Overview of defect formation energy and maximum atomic spin moment in point defects in crystals that contain gallium

We ran PBEsol calculations in ABINIT for 8 point defects in crystals that contain gallium, and the table shows the resulting defect formation energy and maximum atomic spin moment.

| crystal | crystal structure | defect | defect formation energy (eV) | max. spin moment of an atom (μB) |
|---|---|---|---|---|
| GaAl3N4 | Pm-3m | N interstitial, cell of 33 atoms | 4.9 | 0.288 |
| Al3GaO6 | Cm | Al vacancy (site 3 of 3), cell of 29 atoms | 12.8 | 0.555 |
| AlGa2InO6 | R3 | Ga vacancy (site 1 of 2), cell of 39 atoms | 8.9 | 0.271 |
| Na2AlGaO4 | Pc | Ga vacancy, cell of 31 atoms | 10.2 | 0.638 |
| Al2GaP3 | P3m1 | Al vacancy (site 1 of 2), cell of 23 atoms | 4.9 | 0.165 |
| AlGaO3 | R32 | F interstitial, cell of 41 atoms | 2.7 | 0.227 |
| ScGa2InO6 | R3 | Sc vacancy, cell of 39 atoms | 13.2 | 0.347 |
| Al2GaInO6 | Cm | Al vacancy (6-fold site), cell of 29 atoms | 12.4 | 0.631 |

At the upper end of the defect formation energy range is the Sc vacancy in ScGa2InO6, with 13.2 eV. At the lower end is the F interstitial in AlGaO3, with 2.7 eV. Looking at maximum atomic spin moment and defect formation energy side by side, most crystals with a larger maximum atomic spin moment also show a higher defect formation energy.

An example that goes the other way: the maximum atomic spin moment of the Ga vacancy in Na2AlGaO4 (0.638 μB) is larger than that of the Sc vacancy in ScGa2InO6 (0.347 μB), and still the Ga vacancy in Na2AlGaO4 has a lower defect formation energy, 10.2 eV compared with 13.2 eV. Grouping the rows helps here: the crystals that contain indium, 3 in all, have a mean defect formation energy of 11.5 eV, and the others have a mean of 7.1 eV.